### Crystals of four elements: minimum direct gap and formation energy

The following table gives minimum direct gap and formation energy for each of 10 crystals of four elements, as calculated at the PBEsol level in VASP 6.6.1.

```
crystal	structure	minimum direct gap (eV)	formation energy (eV/atom)
Zn2CdHgTe4	R3m	0.2	-0.31
BeCdNCl	P3m1	0.5	-0.32
KLiHgTe2	I-4m2	0.5	-0.73
Na2SnPbI6	P4/mmm	0.5	-0.82
YSc3In2N6	C2/m	0.7	-1.24
K2Li2I2O	I4/mmm	2.8	-1.45
Cs2LiInCl6	R-3m	3.3	-1.73
RbLaPdO3	Imm2	0.9	-1.92
BaCdW2O8	I-4	2.7	-2.22
HfZn2SiO6	P2_1/c	3.4	-2.44
```

Of all entries, HfZn2SiO6 shows the lowest formation energy, -2.44 eV/atom, and Zn2CdHgTe4 the highest, -0.31 eV/atom. When the crystals are compared pairwise, the one with the larger minimum direct gap mostly has the lower formation energy. Not every pair follows the rule. For K2Li2I2O the minimum direct gap is 2.8 eV and for RbLaPdO3 it is 0.9 eV, yet the formation energy of K2Li2I2O (-1.45 eV/atom) is higher than that of RbLaPdO3 (-1.92 eV/atom).